# Crystals of space group Cmmm: net spin moment per atom and density of states near the Fermi level

The entries in the table are the net spin moment per atom and density of states near the Fermi level of 16 crystals of space group Cmmm, computed with LDA (VWN) in FLEUR. The crystal structures used here had been relaxed beforehand with PBEsol.

```json
[
  {"crystal": "MnFeNiPt", "net moment per atom (μB)": 1.5, "DOS within 0.2 eV of the Fermi level (states/eV per atom)": 1.59},
  {"crystal": "MnNi2Pt3Ru2", "net moment per atom (μB)": 0.3, "DOS within 0.2 eV of the Fermi level (states/eV per atom)": 1.52},
  {"crystal": "MnCr2Ni2Pt3", "net moment per atom (μB)": 0.9, "DOS within 0.2 eV of the Fermi level (states/eV per atom)": 1.50},
  {"crystal": "MnNi2Pd2Pt3", "net moment per atom (μB)": 0.6, "DOS within 0.2 eV of the Fermi level (states/eV per atom)": 1.44},
  {"crystal": "MnCo2Ni5", "net moment per atom (μB)": 1.1, "DOS within 0.2 eV of the Fermi level (states/eV per atom)": 1.30},
  {"crystal": "MnFePdPt", "net moment per atom (μB)": 1.7, "DOS within 0.2 eV of the Fermi level (states/eV per atom)": 1.14},
  {"crystal": "MnFe7", "net moment per atom (μB)": 1.9, "DOS within 0.2 eV of the Fermi level (states/eV per atom)": 1.09},
  {"crystal": "TiPt2", "net moment per atom (μB)": 0.0, "DOS within 0.2 eV of the Fermi level (states/eV per atom)": 1.08},
  {"crystal": "FeNi2Pt", "net moment per atom (μB)": 1.1, "DOS within 0.2 eV of the Fermi level (states/eV per atom)": 1.07},
  {"crystal": "MnNi2Pt", "net moment per atom (μB)": 1.2, "DOS within 0.2 eV of the Fermi level (states/eV per atom)": 1.07},
  {"crystal": "MnFe2Ni5", "net moment per atom (μB)": 1.3, "DOS within 0.2 eV of the Fermi level (states/eV per atom)": 1.07},
  {"crystal": "MnFe2Ni2Pt3", "net moment per atom (μB)": 1.4, "DOS within 0.2 eV of the Fermi level (states/eV per atom)": 1.04},
  {"crystal": "FePt3", "net moment per atom (μB)": 1.0, "DOS within 0.2 eV of the Fermi level (states/eV per atom)": 1.03},
  {"crystal": "FeCo", "net moment per atom (μB)": 2.1, "DOS within 0.2 eV of the Fermi level (states/eV per atom)": 1.02},
  {"crystal": "Fe2PdPt", "net moment per atom (μB)": 1.6, "DOS within 0.2 eV of the Fermi level (states/eV per atom)": 0.68},
  {"crystal": "NbVO4", "net moment per atom (μB)": 0.3, "DOS within 0.2 eV of the Fermi level (states/eV per atom)": 0.60}
]
```

The density of states near the Fermi level ranges from 0.60 states/eV per atom for NbVO4 to 1.59 states/eV per atom for MnFeNiPt. No clear trend links the density of states near the Fermi level to the net spin moment per atom among the entries listed. The 10 crystals that contain manganese have a mean density of states near the Fermi level of 1.28 states/eV per atom, compared with 0.91 states/eV per atom for the rest. TiPt2 and MnFe2Ni5 have nearly the same density of states near the Fermi level (1.08 states/eV per atom and 1.07 states/eV per atom), but clearly different values of net spin moment per atom, 0.0 μB and 1.3 μB.